Here we look at 10 crystals that contain hafnium. Their elastic constant C44, elastic constant C13, bulk modulus and volume per atom were calculated with MACE-MPA-0, using MACE, and are given in the table.

| crystal | structure | C44 (GPa) | C13 (GPa) | bulk modulus (GPa) | volume per atom (Å³) |
|---|---|---|---|---|---|
| HfWTe8 | P422 | 20 | 11.0 | 36 | 30.069 |
| YZr2Hf | P3m1 | 37 | 51.6 | 84 | 24.902 |
| KLaHfO4 | P4/nmm | 30 | 57.9 | 78 | 16.163 |
| Hf6CO | P312 | 59 | 93.9 | 144 | 17.713 |
| ZrHfCN | P4/mmm | 165 | 126.3 | 281 | 12.241 |
| HfTaGaCo3 | P-6m2 | 33 | 139.8 | 183 | 13.590 |
| HfTi2N2O | I4mm | 76 | 182.2 | 252 | 10.648 |
| HfMo2CN2 | P-3m1 | 78 | 192.6 | 274 | 10.971 |
| HfCr2WN4 | P3m1 | 93 | 196.7 | 262 | 9.752 |
| HfTiMo2CN3 | P3m1 | 65 | 201.7 | 303 | 10.660 |

In general, the volume per atom goes down as the elastic constant C13 goes up, although not in every case. One case that goes against this is Hf6CO compared with KLaHfO4. With an elastic constant C13 of 93.9 GPa against 57.9 GPa, Hf6CO has the higher elastic constant C13, but its volume per atom of 17.713 Å³ is larger than the 16.163 Å³ of KLaHfO4. For the 5 crystals in the table that contain nitrogen, the mean elastic constant C13 comes to 179.9 GPa. For all the others it is 70.8 GPa.